Below are 18 crystals of space group Pm-3m that contain carbon. For each, lattice parameter a and minimum optical phonon frequency were computed with PET-OMat-S in UPET.

| crystal | a (Å) | min. optical phonon at Γ (cm⁻¹) |
|---|---|---|
| YC6 | 4.035 | −637.6 |
| Pd4C | 4.123 | −117.8 |
| Re3SnC | 4.160 | −114.2 |
| Ca3CS | 4.909 | −96.7 |
| Ta3MoC4 | 4.452 | 65.4 |
| Mn4C | 3.777 | 121.9 |
| ScRu3C | 4.078 | 126.2 |
| Mg3InC | 4.499 | 130.8 |
| LiNi3C | 3.740 | 135.3 |
| Ta3NbC4 | 4.485 | 139.5 |
| Sc3SnC | 4.535 | 141.8 |
| HfTa3C4 | 4.515 | 146.3 |
| Hf3NbC4 | 4.606 | 154.6 |
| GaFe3C | 3.739 | 157.0 |
| InFe3C | 3.851 | 157.1 |
| AlFe3C | 3.735 | 177.3 |
| NbV3C4 | 4.268 | 200.1 |
| Sc4CN3 | 4.559 | 235.2 |

The highest minimum optical phonon frequency belongs to Sc4CN3 (235.2 cm⁻¹), and the lowest minimum optical phonon frequency to YC6 (−637.6 cm⁻¹). No clear link between minimum optical phonon frequency and lattice parameter a appears here.

The table lists imaginary frequencies as negative numbers. A structure with such a mode is not stable as given.